This memo covers 8 crystals of three elements. For each, Poisson's ratio and minimum direct gap were calculated with PBEsol, using the unnamed code.

```json
[
  {"crystal": "BaCd2As2", "structure": "P-3m1", "Poisson's ratio": 0.2641, "minimum direct gap (eV)": 0.29},
  {"crystal": "LuTaO4", "structure": "Cmc2_1", "Poisson's ratio": 0.2479, "minimum direct gap (eV)": 3.84},
  {"crystal": "Al3Sb2As", "structure": "Imm2", "Poisson's ratio": 0.2709, "minimum direct gap (eV)": 1.06},
  {"crystal": "LaBiO4", "structure": "C2/c", "Poisson's ratio": 0.3071, "minimum direct gap (eV)": 1.01},
  {"crystal": "CaCr2O4", "structure": "I4_1/amd", "Poisson's ratio": 0.3372, "minimum direct gap (eV)": 1.49},
  {"crystal": "SiC3O8", "structure": "C2", "Poisson's ratio": 0.1208, "minimum direct gap (eV)": 6.71},
  {"crystal": "SrCa4O5", "structure": "C2/m", "Poisson's ratio": 0.2244, "minimum direct gap (eV)": 3.71},
  {"crystal": "Cd6SeS5", "structure": "P-62m", "Poisson's ratio": 0.4098, "minimum direct gap (eV)": 0.51}
]
```

Crystals with a higher Poisson's ratio mostly have a smaller minimum direct gap. An exception: CaCr2O4 has a higher Poisson's ratio than BaCd2As2 (0.3372, 0.2641), but a larger minimum direct gap (1.49 eV, 0.29 eV). The Poisson's ratio ranges from 0.1208 for SiC3O8 to 0.4098 for Cd6SeS5.